# Selenium vacancies in crystals that contain sulfur and their calculated maximum shift of a host atom and gap between filled and empty levels

The table lists the maximum shift of a host atom and gap between filled and empty levels of 15 selenium vacancies in crystals that contain sulfur, all calculated with LDA in CP2K 2026.2.

```
crystal,crystal structure,defect,max. shift of a host atom (Å),gap between filled and empty levels (eV)
Mo4Te4Se3S,Pm,"Se vacancy (site 1 of 3), cell of 23 atoms",0.059,0.000
Pb4SeS3,Pm-3m,"Se vacancy, cell of 31 atoms",0.123,0.000
TiSnSeS3,P3m1,"Se vacancy, cell of 23 atoms",0.461,0.000
Sn2SeS3,P3m1,"Se vacancy, cell of 23 atoms",0.508,0.000
CdPbSeS,R3m,"Se vacancy, cell of 27 atoms",0.240,0.043
Pb4TeSeS2,C2/m,"Se vacancy, cell of 31 atoms",0.139,0.215
In4TeSe2S,P3m1,"Se vacancy (site 1 of 2), cell of 31 atoms",0.241,0.240
Pb2SeS,R-3m,"Se vacancy, cell of 27 atoms",0.100,0.299
Ge3TeSeS,P3m1,"Se vacancy, cell of 23 atoms",0.821,0.349
Hg2SeS,P-4m2,"Se vacancy, cell of 31 atoms",0.841,0.363
Ge2SeS,–,"Se vacancy, sheet, cell of 31 atoms",0.600,0.812
Cd6Se5S,Cm,"Se vacancy (site 5 of 5), cell of 23 atoms",0.840,0.953
ZnCd2SeS2,I-4m2,"Se vacancy, cell of 29 atoms",0.543,1.116
Zn3SeS2,P3m1,"Se vacancy (site 2 of 2), cell of 35 atoms",0.584,1.355
Zn2SeS,P-4m2,"Se vacancy, cell of 31 atoms",0.674,1.944
```

A larger maximum shift of a host atom usually comes with a larger gap between filled and empty levels here, with some exceptions. The Se vacancy in Sn2SeS3 breaks this: its maximum shift of a host atom is larger than that of the Se vacancy in Pb2SeS, 0.508 Å against 0.100 Å, yet its gap between filled and empty levels is smaller, 0.000 eV against 0.299 eV. The 3 crystals that contain zinc have a mean gap between filled and empty levels of 1.472 eV. For the others it is 0.273 eV.